## Survey of degree of spin polarisation near the Fermi level and density of states near the Fermi level in crystals of two elements

Calculations with WC in FLEUR MaX-R8.1 gave the degree of spin polarisation near the Fermi level and density of states near the Fermi level of the 12 crystals of two elements shown below. Prior to the calculations, each structure was relaxed using PBE. The column of mean atomic mass derives from composition alone.

```
crystal,structure,mean atomic mass (u),degree of spin polarisation (%),DOS within 0.2 eV of the Fermi level (states/eV per atom)
Mg7V,Fm-3m,27.6,10,0.757
CrPb,NiAs type,129.6,14,0.842
FeGe,NiAs type,64.2,21,0.532
Fe3Pt2,P4/mmm,111.5,37,0.734
Fe3Ni,Cu3Au type,56.6,42,1.317
Fe3Pt,Cu3Au type,90.7,55,1.148
Fe3Pd,Cu3Au type,68.5,72,1.156
VPt3,Cu3Au type,159.0,72,1.135
CoCu3,Fm-3m,62.4,76,1.480
DyZn,CsCl type,113.9,88,8.077
ErAl2,cubic Laves,73.7,90,5.274
ErBi,rock salt,188.1,94,8.443
```

ErBi shows the highest degree of spin polarisation near the Fermi level of the set, 94 %, and Mg7V the lowest, 10 %. Crystals with a higher density of states near the Fermi level tend to have a higher degree of spin polarisation near the Fermi level as well. Compare Fe3Ni and VPt3. The density of states near the Fermi level is higher for Fe3Ni (1.317 states/eV per atom) than for VPt3 (1.135 states/eV per atom), while the degree of spin polarisation near the Fermi level is lower for Fe3Ni (42 %) than for VPt3 (72 %).